Here we have 9 point defects in crystals that contain germanium, and for each one the table lists the outward shift of the neighbours, defect formation energy, gap between filled and empty levels and maximum shift of a host atom, which we calculated with PBEsol in VASP.

| crystal | crystal structure | defect | mean outward shift of neighbours (Å) | defect formation energy (eV) | gap between filled and empty levels (eV) | max. shift of a host atom (Å) |
|---|---|---|---|---|---|---|
| Hf2GeSnO8 | Pmmm | O vacancy (site 1 of 6), cell of 23 atoms | −0.142 | 4.1 | 1.915 | 0.737 |
| SiGeSnO6 | P1 | O vacancy (site 5 of 6), cell of 26 atoms | −0.241 | 4.0 | 2.903 | 0.446 |
| SiGe2SnO8 | P2 | O vacancy (site 4 of 4), cell of 23 atoms | −0.085 | 4.0 | 1.771 | 0.306 |
| Si3Ge2 | R-3m | Ge vacancy (site 2 of 2), cell of 29 atoms | −0.390 | 3.0 | 0.000 | 0.691 |
| Cd2SiGeAs4 | I-4 | Si vacancy, cell of 31 atoms | −0.589 | 2.5 | 0.000 | 0.638 |
| Si5GeN8 | Pm | Ge-on-Si antisite (site 4 of 5), cell of 28 atoms | 0.076 | 2.5 | 3.902 | 0.087 |
| Ge7Sn | I-42m | Sn vacancy, cell of 31 atoms | −0.461 | 2.3 | 0.000 | 0.474 |
| Si3GeSn2N8 | Pm | Ge-on-Si antisite (site 3 of 3), cell of 28 atoms | 0.077 | 2.2 | 1.895 | 0.108 |
| Si3Ge3Sn2 | Cm | Ge-on-Sn antisite (next to 2 Ge, 1 Si and 1 Sn), cell of 32 atoms | −0.132 | −0.1 | 0.171 | 0.135 |

For the Ge-on-Si antisite in Si5GeN8 and the Ge-on-Si antisite in Si3GeSn2N8 the outward shift of the neighbours hardly differs (0.076 Å and 0.077 Å), while the gap between filled and empty levels clearly does (3.902 eV and 1.895 eV). There's a tendency here. Where the outward shift of the neighbours is larger, the gap between filled and empty levels is usually larger as well. Against the trend, the O vacancy in SiGe2SnO8 has a larger outward shift of the neighbours than the O vacancy in SiGeSnO6, −0.085 Å against −0.241 Å, and a gap between filled and empty levels that is smaller, 1.771 eV against 2.903 eV. Here every defect is neutral, and the pure elements serve as the source and sink for the exchanged atoms.